## Computed surface energy and mean nearest-neighbour distance across films with (001) faces

Using UPET and PET-OMat-S, we calculated the surface energy and mean nearest-neighbour distance of 11 films with (001) faces, and the table that follows lists them for each crystal.

```
crystal       crystal structure    film  surface energy (J/m²)  mean nearest-neighbour distance (Å)
Nb2W(001)                I4/mmm  19.4 Å                  2.282                                 2.78
CaBi2(001)                 Cmcm   6.8 Å                  0.534                                 3.28
TiNbN2(001)            I4_1/amd   6.4 Å                  0.850                                 2.11
Co4Ir(001)                 C2/m   5.4 Å                  2.709                                 2.45
Co2Ni3(001)                Immm  12.2 Å                  2.645                                 2.42
TiSi(001)                  Pnma  12.4 Å                  2.310                                 2.47
SiN2(001)                  Pa-3  11.1 Å                  2.056                                 1.61
FeAs4(001)                 C2/c  14.8 Å                  0.498                                 2.34
TaSiGe(001)                  C2  13.3 Å                  1.673                                 2.61
MnAu2(001)               I4/mmm  17.4 Å                  1.173                                 2.79
FeMoSi2(001)               P2_1   9.4 Å                  2.366                                 2.36
```

As for the mean nearest-neighbour distance, the two ends of the range are marked by CaBi2(001) with 3.28 Å and by SiN2(001) with 1.61 Å. Knowing the surface energy of a crystal here tells you little about its mean nearest-neighbour distance, since the two show no clear connection.